Listed here are 10 point defects in crystals that contain scandium with their gap between filled and empty levels and maximum shift of a host atom. The values come from calculations with PBEsol, run in VASP 6.6.1.

| crystal | crystal structure | defect | gap between filled and empty levels (eV) | max. shift of a host atom (Å) |
|---|---|---|---|---|
| Sc2AlIn2N5 | R3m | In-on-Al antisite, cell of 40 atoms | 0.93 | 0.115 |
| Sc3AlN4 | P4/mmm | Sc vacancy (site 2 of 2), cell of 31 atoms | 0.00 | 0.179 |
| ScNiSb | half-Heusler | Sb interstitial, cell of 25 atoms | 0.00 | 0.216 |
| Y3Sc2InN6 | Pmm2 | N interstitial, cell of 25 atoms | 0.00 | 0.620 |
| ScAlIn2N4 | R-3m | In-on-Sc antisite, cell of 32 atoms | 1.32 | 0.053 |
| Sc3GaN4 | P-43m | F interstitial, cell of 33 atoms | 0.00 | 0.241 |
| Sc2GaN3 | P-3m1 | Li interstitial, −0.5% biaxial strain in the (0001) plane, cell of 25 atoms | 0.00 | 0.230 |
| ScInCu2O4 | R-3m | Cu-on-In antisite, cell of 32 atoms | 0.09 | 0.133 |
| Sc5Al3N8 | Cmm2 | Sc-on-Al antisite (site 1 of 2), cell of 32 atoms | 0.30 | 0.077 |
| Sc3Al3WO12 | R3 | O interstitial, cell of 39 atoms | 0.00 | 0.418 |

Between the In-on-Sc antisite in ScAlIn2N4, at 0.053 Å, and the N interstitial in Y3Sc2InN6, at 0.620 Å, lie all other maximum shifts of a host atom of the table. A larger gap between filled and empty levels goes, on the whole, with a smaller maximum shift of a host atom. Against the trend, the In-on-Al antisite in Sc2AlIn2N5 combines a larger gap between filled and empty levels than the Sc-on-Al antisite in Sc5Al3N8 (0.93 eV versus 0.30 eV) with a larger maximum shift of a host atom (0.115 Å versus 0.077 Å).